## Longitudinal speed of sound, elastic constant C33 and elastic constant C11 of crystals of space group I4/mmm

The table lists the longitudinal speed of sound, elastic constant C33 and elastic constant C11 of 9 crystals of space group I4/mmm, calculated with MACE-MPA-0+D3(BJ) in MACE.

<table>
<tr><th>crystal</th><th>longitudinal speed of sound (km/s)</th><th>C33 (GPa)</th><th>C11 (GPa)</th></tr>
<tr><td>Li2PtH4</td><td>3.31</td><td>82.8</td><td>99</td></tr>
<tr><td>LiAuO</td><td>3.61</td><td>110.3</td><td>145</td></tr>
<tr><td>Na4BrCl3</td><td>4.18</td><td>54.4</td><td>53</td></tr>
<tr><td>Ge</td><td>4.35</td><td>111.8</td><td>96</td></tr>
<tr><td>Ba3Lu2O6</td><td>4.38</td><td>133.3</td><td>136</td></tr>
<tr><td>BaLi2Ta2O7</td><td>5.35</td><td>89.9</td><td>271</td></tr>
<tr><td>La2ZnO4</td><td>5.66</td><td>267.1</td><td>237</td></tr>
<tr><td>Sc2Al2InN5</td><td>8.79</td><td>390.4</td><td>424</td></tr>
<tr><td>C</td><td>16.35</td><td>1167.1</td><td>991</td></tr>
</table>

Crystals with a higher elastic constant C11 mostly have a higher longitudinal speed of sound as well. The tendency fails for Li2PtH4 and Na4BrCl3. Although Li2PtH4 has the higher elastic constant C11 (99 GPa against 53 GPa), its longitudinal speed of sound is lower (3.31 km/s against 4.18 km/s). LiAuO and Ge also break the trend. LiAuO has the higher elastic constant C11, 145 GPa against 96 GPa, yet its longitudinal speed of sound is lower than that of Ge, 3.61 km/s against 4.35 km/s. Of all entries, C has the highest elastic constant C11, at 991 GPa, and Na4BrCl3 the lowest, at 53 GPa.